# Crystals with the hcp structure: volume per atom, minimum optical phonon frequency and lattice parameter c

Data: volume per atom, minimum optical phonon frequency and lattice parameter c of 8 crystals with the hcp structure, each value calculated in VASP with PBE+rVV10L.

```
crystal  volume per atom (Å³)  min. optical phonon at Γ (cm⁻¹)  c (Å)
Ru                     13.555                            197.1  4.266
Os                     14.198                            163.2  4.341
Re                     14.864                             76.1  4.476
Al                     16.560                            132.7  4.789
Ge                     19.166                             19.3  4.830
Mg                     22.754                            127.7  5.151
Sn                     27.142                             29.1  5.474
Pb                     30.819                             27.3  5.790
```

The sequence of the crystals is the same whether one sorts by the volume per atom or by the lattice parameter c. The largest volume per atom belongs to Pb (30.819 Å³), the smallest volume per atom to Ru (13.555 Å³).